**Data brief on crystals of four elements: elastic constant C13, elastic constant C12, maximum zone-centre phonon frequency without LO shift and mean nearest-neighbour distance**

The table lists 11 crystals of four elements with their elastic constant C13, elastic constant C12, maximum zone-centre phonon frequency without LO shift and mean nearest-neighbour distance. I calculated all values with SevenNet-0 in SevenNet.

```
crystal	structure	C13 (GPa)	C12 (GPa)	max. phonon at Γ, no LO shift (cm⁻¹)	mean nearest-neighbour distance (Å)
CoPdRu2Si8	R-3m	155.4	147.35	350.2	2.3556
InFe2Co4Ge	R-3m	172.7	171.07	235.3	2.4325
Zr2TiNbO8	I-4	76.8	458.74	616.7	1.9645
CaAlAsO	P6_3mc	32.8	34.75	695.6	2.0940
Sm2NbVO8	I-4	82.1	118.14	785.2	1.9200
Zr2SnPbO6	P4/mmm	93.9	96.75	738.5	2.2737
Zr2HfNbO8	P-4m2	64.9	204.89	592.5	2.0739
AlInSbN	R3m	42.8	50.53	582.6	2.1405
La2LuScO6	P3m1	63.5	160.95	641.8	2.2383
ZnCdSn2O4	P4/mmm	95.5	103.70	273.3	2.4108
SrZrS2F2	P4mm	83.1	58.42	407.7	2.5110
```

The mean nearest-neighbour distance and the maximum zone-centre phonon frequency without LO shift tend to move in opposite directions in this table. Compare Zr2SnPbO6 with Zr2HfNbO8: Zr2SnPbO6 has the larger mean nearest-neighbour distance (2.2737 Å versus 2.0739 Å), but a maximum zone-centre phonon frequency without LO shift (738.5 cm⁻¹) that is higher than that of Zr2HfNbO8 (592.5 cm⁻¹). Averaged over the 7 crystals that contain oxygen, the maximum zone-centre phonon frequency without LO shift is 620.5 cm⁻¹, against 393.9 cm⁻¹ for the rest. The highest maximum zone-centre phonon frequency without LO shift in the table belongs to Sm2NbVO8, at 785.2 cm⁻¹, and the lowest to InFe2Co4Ge, at 235.3 cm⁻¹.